**The minimum direct gap, electron affinity and ionisation energy of films that contain selenium**

Calculations with LDA in PySCF yield the minimum direct gap, electron affinity and ionisation energy for 13 films that contain selenium. These values make up the table. The calculations start from structures relaxed with another method, r2SCAN.

```
crystal	crystal structure	film	minimum direct gap (eV)	electron affinity (eV)	ionisation energy (eV)
Pb2SeS(100)	P4/nmm	8.5 Å	1.103	3.8	4.816
Pb7SeS6(110)	C2/m	8.3 Å	1.114	3.9	5.014
SnPb2Se3(100)	I4/mmm	8.6 Å	0.863	4.1	4.845
Pb3Se2S(001)	Immm	12.8 Å	0.844	4.1	4.924
Pb5SeS4(100)	C2/m	18.5 Å	0.536	4.2	4.762
HgSe(110)	zinc blende	4.3 Å	1.188	4.3	5.493
Cd3SeS2(110)	Cmc2_1	6.3 Å	1.846	4.3	6.147
Cd2TeSe(11-20)	P3m1	8.9 Å	1.411	4.4	5.765
Ge2TeSe(010)	Cm	6.1 Å	0.896	4.4	5.248
Ag3PSe4(100)	Pmn2_1	3.9 Å	1.087	4.4	5.522
Cd2SeS(100)	P4/nmm	4.0 Å	0.795	4.6	5.412
CdSe(110)	zinc blende	8.8 Å	1.270	4.6	5.896
PtSnSe(001)	P2_13	12.7 Å	0.576	4.9	5.362
```

Of all crystals in the table, Cd3SeS2(110) has the largest minimum direct gap, at 1.846 eV. The smallest minimum direct gap belongs to Pb5SeS4(100), at 0.536 eV. On the whole, the crystals with the higher ionisation energy are also those with the larger minimum direct gap. Compare Cd2SeS(100) with Pb2SeS(100). The ionisation energy is 5.412 eV for Cd2SeS(100) and 4.816 eV for Pb2SeS(100). The minimum direct gap, however, is 0.795 eV for Cd2SeS(100) and 1.103 eV for Pb2SeS(100), so it is smaller for Cd2SeS(100). The tendency also fails for PtSnSe(001) and SnPb2Se3(100). The ionisation energy is higher for PtSnSe(001) (5.362 eV) than for SnPb2Se3(100) (4.845 eV). The minimum direct gap, by contrast, is smaller for PtSnSe(001) (0.576 eV) than for SnPb2Se3(100) (0.863 eV).